This table holds the calculated maximum atomic spin moment and gap between filled and empty levels of 7 point defects in crystals that contain oxygen. The calculations were done in SIESTA at the PBE+U level. The structures used here come from an earlier relaxation with PBEsol.

```
crystal    crystal structure                                             defect  max. spin moment of an atom (μB)  gap between filled and empty levels (eV)
ZrHfO4                I4_1/a                         Ta-doped, cell of 24 atoms                              0.63                                      0.00
Mg2Zn3O5                 R3m                                           16.7% Mn                              4.64                                      0.00
Li4CrMoO8               Amm2  Cr-on-Li antisite (site 2 of 3), cell of 28 atoms                              3.07                                      0.02
ZrTiO4                Pmc2_1                  Ti interstitial, cell of 25 atoms                              1.14                                      0.46
TiSi2O6                 C222                                            4.17% N                              0.81                                      0.52
CrHO2                     Cm                   H interstitial, cell of 33 atoms                              3.57                                      1.24
LaScO3                  Pnma                                           12.5% Ti                              0.82                                      1.63
```

The maximum atomic spin moment is almost equal for TiSi2O6 with 4.17% N (0.81 μB) and LaScO3 with 12.5% Ti (0.82 μB). Their gap between filled and empty levels differs clearly, with 0.52 eV against 1.63 eV. The gap between filled and empty levels does not follow the maximum atomic spin moment in any clear way in this set.